We ran SCAN calculations in VASP 6.6.1 for 11 crystals with the spinel structure. The table shows the resulting minimum direct gap, lattice parameter a and density. The mean atomic mass does not come from the calculations. You can get it from the formula alone.

```
crystal   minimum direct gap (eV)  mean atomic mass (u)   a (Å)  density (g/cm³)
MgIn2O4                      2.52                  45.4   8.933             5.93
Y2CdS4                       1.55                  59.8  11.227             3.93
Al2CdTe4                     1.24                  96.7  11.775             5.51
MgAl2O4                      6.22                  20.3   8.065             3.60
Al2CdSe4                     2.01                  68.9  10.843             5.03
In2CdS4                      1.83                  67.2  10.901             4.82
Ga2CdS4                      2.14                  54.3  10.397             4.49
Al2CdS4                      3.02                  42.1  10.275             3.61
Sc2CdS4                      1.34                  47.2  10.762             3.52
MgGa2O4                      4.01                  32.5   8.334             5.23
MgSc2O4                      4.44                  25.5   8.743             3.54
```

As a rule, a higher mean atomic mass comes with a larger lattice parameter a. There may be exceptions. Compare Al2CdSe4 (mean atomic mass 68.9 u, lattice parameter a 10.843 Å) with Y2CdS4 (mean atomic mass 59.8 u, lattice parameter an 11.227 Å). Al2CdSe4 has the higher mean atomic mass, yet the smaller lattice parameter a. Down one group, with all else fixed: Al2CdS4 10.275 Å, Ga2CdS4 10.397 Å, In2CdS4 10.901 Å. The lattice parameter a increases at each step.